The formation energy, density and band gap of crystals of space group C2

Each row of the table is one of 18 crystals of space group C2. The columns give the formation energy, density and band gap from PBEsol calculations. The unnamed code was used for all of them.

```
crystal	formation energy (eV/atom)	density (g/cm³)	band gap (eV)
HfSi5Ge6	0.1834	4.7	0.29
Si3Ge5Pb2	0.1548	5.8	0.00
Ga9Pb	0.0346	7.1	0.00
Cu5Sn	0.0145	9.3	0.00
Al2GaIn2Sb4As	-0.1170	5.1	0.24
SiGe3Sn2N8	-0.1477	5.8	1.29
AuPtSn6Bi2	-0.1780	10.0	0.00
ZrCoSi2Ge2	-0.1914	6.5	0.00
Mg3Si2GeP6	-0.2960	2.6	0.46
Al3InAs2P2	-0.4272	3.7	1.46
SnPbSeS	-0.4958	7.0	0.00
Mg2Cd2HgTe3Se2	-0.5824	5.4	0.86
Nb4P4SeS3	-0.9163	5.8	0.00
TiMoN	-0.9621	7.4	0.00
Sc2GeTe2Se2	-0.9872	5.3	0.22
HfNbCN	-1.2220	10.9	0.00
Zr3Hf2VN6	-1.7502	9.5	0.00
Ti3GeO8	-2.6741	2.0	3.55
```

Crystals with a higher density mostly have a smaller band gap. This is a tendency, not a strict rule. One exception is SiGe3Sn2N8 against Al2GaIn2Sb4As. SiGe3Sn2N8 has the higher density (5.8 g/cm³ against 5.1 g/cm³). Yet its band gap is larger: 1.29 eV against 0.24 eV. Likewise, compare Mg2Cd2HgTe3Se2 with HfSi5Ge6. The density of Mg2Cd2HgTe3Se2 is 5.4 g/cm³, and that of HfSi5Ge6 is 4.7 g/cm³. The higher density belongs to Mg2Cd2HgTe3Se2. The band gap of Mg2Cd2HgTe3Se2 is nevertheless larger, with 0.86 eV against 0.29 eV. Of all crystals in the table, HfNbCN has the highest density, at 10.9 g/cm³. The lowest density belongs to Ti3GeO8, at 2.0 g/cm³.